Table of density of states near the Fermi level, mean nearest-neighbour distance, density and formation energy for crystals of space group P4/mmm

The density of states near the Fermi level, mean nearest-neighbour distance, density and formation energy in the following table are calculated values. They were obtained with r2SCAN in VASP 6.6.1 for 10 crystals of space group P4/mmm.

```
crystal	DOS within 0.2 eV of the Fermi level (states/eV per atom)	mean nearest-neighbour distance (Å)	density (g/cm³)	formation energy (eV/atom)
V3Cr5	0.600	2.464	7.21	0.0790
In4NiPd	0.433	2.700	8.33	-0.3341
Ca2NbSnO6	0.366	2.174	4.96	-2.6332
Al5Ag3	0.326	2.858	5.75	0.0497
YAl2InAs4	0.305	2.741	5.38	-0.5039
VPbNO2	0.271	2.089	8.72	-1.3538
SrYFe2O5	0.232	2.099	5.53	-2.5484
ZnSnS2	0.200	2.718	5.07	-0.4068
AlCuPt2	0.184	2.643	14.50	-0.7544
KSrNb2O6	0.179	2.171	5.23	-3.0341
```

The mean nearest-neighbour distance and the formation energy tend to move together in this table, although not every pair of crystals follows the pattern. One exception is YAl2InAs4, whose mean nearest-neighbour distance of 2.741 Å is larger than the 2.464 Å of V3Cr5, whilst its formation energy, -0.5039 eV/atom, is lower than 0.0790 eV/atom. Ca2NbSnO6 is another exception. Its mean nearest-neighbour distance of 2.174 Å is larger than the value of 2.089 Å for VPbNO2, yet its formation energy, -2.6332 eV/atom, is lower than that of VPbNO2 (-1.3538 eV/atom). Of all crystals in the table, V3Cr5 has the highest formation energy (0.0790 eV/atom), and KSrNb2O6 has the lowest formation energy (-3.0341 eV/atom). The 4 crystals that contain oxygen have a mean formation energy of -2.3924 eV/atom, the others one of -0.3117 eV/atom. These calculations cannot decide whether each crystal can be made in practice, and a few of them exist only on paper.